Using VASP and LDA, I worked out the volume per atom, maximum zone-centre phonon frequency without LO shift and density of 8 crystals of four elements. The results are gathered in the table.

| crystal | structure | volume per atom (Å³) | max. phonon at Γ, no LO shift (cm⁻¹) | density (g/cm³) |
|---|---|---|---|---|
| CsSc3Au2Te6 | C2/m | 28.8 | 245.02 | 6.855 |
| Cs2Zn3N2O | P6/mmm | 26.9 | 918.62 | 3.903 |
| Cd2Sn2Se3S | R3m | 23.1 | 206.97 | 6.565 |
| Na2Au2TeSe | P4mm | 21.8 | 181.01 | 8.195 |
| CaZr2PbO6 | Pmm2 | 13.9 | 774.45 | 6.300 |
| Os2P2NCl | Pc | 13.6 | 571.70 | 9.978 |
| ScInCu2O4 | P-3m1 | 12.7 | 760.47 | 5.713 |
| Mg6ZnCdO8 | Cmmm | 9.6 | 625.90 | 4.869 |

The maximum zone-centre phonon frequency without LO shift and the density largely move against each other: the higher the one, the lower the other, as a rule. The rule does not hold for CaZr2PbO6 compared with Mg6ZnCdO8. Its maximum zone-centre phonon frequency without LO shift is higher (774.45 cm⁻¹ versus 625.90 cm⁻¹), but its density is higher (6.300 g/cm³ versus 4.869 g/cm³). A further case is Os2P2NCl compared with Cd2Sn2Se3S. Here Os2P2NCl has the higher maximum zone-centre phonon frequency without LO shift (571.70 cm⁻¹, against 206.97 cm⁻¹ for Cd2Sn2Se3S), and still its density of 9.978 g/cm³ is higher than the 6.565 g/cm³ I obtained for Cd2Sn2Se3S.